Crystals that contain cadmium: bulk modulus, mean nearest-neighbour distance and shear modulus

Below are calculated values of the bulk modulus, mean nearest-neighbour distance and shear modulus for 15 crystals that contain cadmium. The method throughout was SevenNet-l3i5, run in SevenNet 0.13.0.

<table>
<tr><th>crystal</th><th>structure</th><th>bulk modulus (GPa)</th><th>mean nearest-neighbour distance (Å)</th><th>shear modulus (GPa)</th></tr>
<tr><td>Mn3Zn2CdTe6</td><td>P312</td><td>45.76</td><td>2.8866</td><td>10.12</td></tr>
<tr><td>CdAuSn2</td><td>P-6m2</td><td>51.31</td><td>2.8817</td><td>6.95</td></tr>
<tr><td>CdPtPb</td><td>P-43m</td><td>68.05</td><td>2.8804</td><td>14.64</td></tr>
<tr><td>Rb2Cd8As3P3</td><td>P2/m</td><td>29.62</td><td>2.7638</td><td>14.03</td></tr>
<tr><td>ScAlCdTe4</td><td>I-4</td><td>22.09</td><td>2.7143</td><td>10.71</td></tr>
<tr><td>Mg3Cd3SeS5</td><td>P3m1</td><td>51.75</td><td>2.5212</td><td>16.43</td></tr>
<tr><td>Cd4Si3GeAs4P4</td><td>P1</td><td>61.63</td><td>2.3884</td><td>22.77</td></tr>
<tr><td>Cd2ClOF</td><td>Cmme</td><td>37.50</td><td>2.3142</td><td>6.75</td></tr>
<tr><td>Ba3CdFe2O6</td><td>C2/m</td><td>77.68</td><td>2.2494</td><td>44.49</td></tr>
<tr><td>MgCdPb2N4</td><td>I-4</td><td>100.77</td><td>2.1622</td><td>32.94</td></tr>
<tr><td>CaZnCd2O4</td><td>P3m1</td><td>93.73</td><td>2.1446</td><td>20.50</td></tr>
<tr><td>Mg2ZnCd3O6</td><td>P2/m</td><td>112.58</td><td>2.1208</td><td>42.54</td></tr>
<tr><td>MgZnCd4N4</td><td>P4/nmm</td><td>84.02</td><td>2.1110</td><td>24.93</td></tr>
<tr><td>ZnCdSnO4</td><td>Imma</td><td>132.39</td><td>2.0617</td><td>35.23</td></tr>
<tr><td>MgScGa3CdO8</td><td>R3m</td><td>150.78</td><td>2.0368</td><td>54.92</td></tr>
</table>

There is a general tendency in the table for a higher shear modulus to go with a higher bulk modulus, although it does not hold for every pair. It does not hold for Rb2Cd8As3P3 against CdAuSn2: shear modulus 14.03 GPa against 6.95 GPa, but bulk modulus 29.62 GPa against 51.31 GPa, so the bulk modulus of Rb2Cd8As3P3 is lower. Splitting the table, the 6 crystals that contain oxygen average 100.78 GPa in bulk modulus, and the rest average 57.22 GPa. Of the crystals listed, MgScGa3CdO8 has the highest bulk modulus, at 150.78 GPa, whilst ScAlCdTe4 has the lowest, at 22.09 GPa.